This table gives calculated formation energy, density and band gap for 11 crystals that contain sulfur. All values come from optB88-vdW calculations that we run in VASP 6.6.1.

| crystal | structure | formation energy (eV/atom) | density (g/cm³) | band gap (eV) |
|---|---|---|---|---|
| BeAu2SnS4 | I-4 | -0.419 | 6.332 | 0.00 |
| WSnS4 | P-6m2 | -0.516 | 5.814 | 0.00 |
| Sn2SeS | P4/mmm | -0.539 | 5.473 | 0.00 |
| AlWSe2S2 | Cmmm | -0.575 | 5.736 | 0.00 |
| CdPb2SeS2 | P-3m1 | -0.638 | 7.243 | 0.69 |
| Pb2SeS | R-3m | -0.671 | 7.737 | 0.44 |
| TaSnS4 | P-6m2 | -0.711 | 5.550 | 0.00 |
| AlSiS | R-3m | -0.745 | 2.222 | 1.07 |
| TiSnS4 | P-6m2 | -0.783 | 3.871 | 0.00 |
| BaCd2S3 | Cmmm | -1.046 | 4.528 | 0.00 |
| Li2BeSnS4 | I-4 | -1.145 | 2.824 | 2.36 |

The density ranges from 2.222 g/cm³ for AlSiS up to 7.737 g/cm³ for Pb2SeS. Most crystals follow one pattern here: the higher the density, the higher the formation energy. The trend breaks for Pb2SeS and WSnS4. Although the density of Pb2SeS is higher (7.737 g/cm³, compared with 5.814 g/cm³ for WSnS4), the formation energy of Pb2SeS is lower (-0.671 eV/atom, compared with -0.516 eV/atom). The mean density is 6.547 g/cm³ for the 4 crystals that contain selenium, compared with 4.449 g/cm³ for the rest of the table.

These calculations cannot tell whether every crystal here can actually be made. Some exist only on paper.